Using VASP at the r2SCAN level, we computed the formation energy and minimum direct gap of 9 crystals that contain niobium. The table collects these results.

```json
[
  {"crystal": "Ca4Nb2O9", "structure": "P-3m1", "formation energy (eV/atom)": -3.128, "minimum direct gap (eV)": 3.574},
  {"crystal": "Li2TaNbO6", "structure": "C2", "formation energy (eV/atom)": -2.853, "minimum direct gap (eV)": 4.256},
  {"crystal": "KNbO3", "structure": "P4mm", "formation energy (eV/atom)": -2.826, "minimum direct gap (eV)": 2.886},
  {"crystal": "LiNbO3", "structure": "C2/m", "formation energy (eV/atom)": -2.798, "minimum direct gap (eV)": 3.569},
  {"crystal": "Rb3TaNb2O9", "structure": "Cm", "formation energy (eV/atom)": -2.706, "minimum direct gap (eV)": 2.976},
  {"crystal": "TaNb3Ga4O16", "structure": "C2", "formation energy (eV/atom)": -2.639, "minimum direct gap (eV)": 3.796},
  {"crystal": "K2NbVO6", "structure": "Fm-3m", "formation energy (eV/atom)": -2.585, "minimum direct gap (eV)": 0.845},
  {"crystal": "Rb2NbVO6", "structure": "Fm-3m", "formation energy (eV/atom)": -2.464, "minimum direct gap (eV)": 0.852},
  {"crystal": "NbRhSn", "structure": "half-Heusler", "formation energy (eV/atom)": -0.579, "minimum direct gap (eV)": 1.165}
]
```

No crystal in the table exceeds Li2TaNbO6 in minimum direct gap (4.256 eV), and none falls below K2NbVO6 (0.845 eV). In most cases, the crystal with the larger minimum direct gap has the lower formation energy.

Compare TaNb3Ga4O16 with KNbO3. Although TaNb3Ga4O16 has the larger minimum direct gap of the two (3.796 eV against 2.886 eV), its formation energy of -2.639 eV/atom is higher than the -2.826 eV/atom of KNbO3. Averaged over the 3 crystals that contain tantalum, the minimum direct gap is 3.676 eV. For the remaining crystals the average is 2.148 eV.